Calculated values of the Debye temperature, bulk modulus and lattice parameter b are presented for 7 crystals of space group Pm. The calculations were carried out with VASP 6.6.1 at the LDA level.

| crystal | elastic Debye temperature (K) | bulk modulus (GPa) | b (Å) |
|---|---|---|---|
| Ba4I5Cl3 | 159.7 | 30.71 | 4.9552 |
| Cd4TeSe2S | 186.9 | 56.63 | 4.2900 |
| AlGaIn2SbAs3 | 268.8 | 61.44 | 4.1775 |
| Al2In2SbAs3 | 280.6 | 62.26 | 4.1874 |
| Si5GeSn2 | 368.2 | 73.14 | 4.0262 |
| AlGaIn2N4 | 512.4 | 170.75 | 3.2897 |
| PdPt3Si4 | 355.8 | 197.42 | 3.5713 |

The lattice parameter b and the bulk modulus broadly move in opposite directions: where the former is larger, the latter is usually lower. One exception is Al2In2SbAs3 relative to AlGaIn2SbAs3. The lattice parameter b is 4.1874 Å for Al2In2SbAs3 and 4.1775 Å for AlGaIn2SbAs3, but the bulk modulus of Al2In2SbAs3, 62.26 GPa, is higher than the 61.44 GPa of AlGaIn2SbAs3.

The synthesisability of all these crystals cannot be assessed from such calculations, and certain of them are known only as hypothetical structures.